### Gallium-doped crystals that contain germanium and their change in volume per atom and substitution energy

Calculations with PET-OMAD-S in UPET gave the change in volume per atom and substitution energy of 15 gallium-doped crystals that contain germanium. The table shows the results.

```
crystal,crystal structure,defect,change in volume (%),substitution energy (eV)
CdGeAs2,I-42d,"Ga-doped, cell of 32 atoms",-0.19,-0.320
Si5Ge7Sn2,R3m,"Ga-doped, cell of 42 atoms",0.18,-0.150
SiGe5C2,P3m1,"Ga-doped, cell of 32 atoms",-0.60,-0.139
Ge3Sn,Fmm2,"Ga-doped, cell of 32 atoms",-1.57,-0.135
Pt4Si3Ge,Pm,"Ga-doped, cell of 32 atoms",0.23,-0.106
SiGe7,P3m1,"Ga-doped, cell of 48 atoms",0.27,-0.004
SiGe3,Pmn2_1,"Ga-doped, cell of 32 atoms",0.39,0.017
Si5Ge3,Pmm2,"Ga-doped, cell of 32 atoms",0.09,0.154
Si3Ge,P3m1,"Ga-doped, cell of 36 atoms",0.47,0.241
Si7Ge3,R3m,"Ga-doped, cell of 30 atoms",0.51,0.279
Co4SiGe3,R3,"Ga-doped, cell of 32 atoms",0.67,0.524
Si4GeC5,I-4,"Ga-doped, cell of 40 atoms",0.26,0.679
Hf3Rh3Si2Ge,P-6,"Ga-doped, cell of 27 atoms",0.54,0.721
GeSiC2,R3m,"Ga-doped, cell of 28 atoms",1.02,0.794
Si6GeC5,Pmm2,"Ga-doped, cell of 48 atoms",0.64,0.819
```

In most cases, a larger change in volume per atom comes with a higher substitution energy. An exception is Ga-doped Si3Ge. Its change in volume per atom of 0.47 % is larger than the 0.26 % of Ga-doped Si4GeC5. Its substitution energy of 0.241 eV is lower than the 0.679 eV of Ga-doped Si4GeC5. Ga-doped CdGeAs2 likewise goes against the tendency when set beside Ga-doped Ge3Sn. Its change in volume per atom of −0.19 % exceeds the −1.57 % of Ga-doped Ge3Sn. However, the substitution energy of Ga-doped CdGeAs2 is lower: −0.320 eV, against −0.135 eV for Ga-doped Ge3Sn. We can split the table in two. The 4 crystals that contain carbon average 0.538 eV in substitution energy. The others average 0.111 eV.

The defects are neutral. Their energies are for atoms exchanged with the pure elements.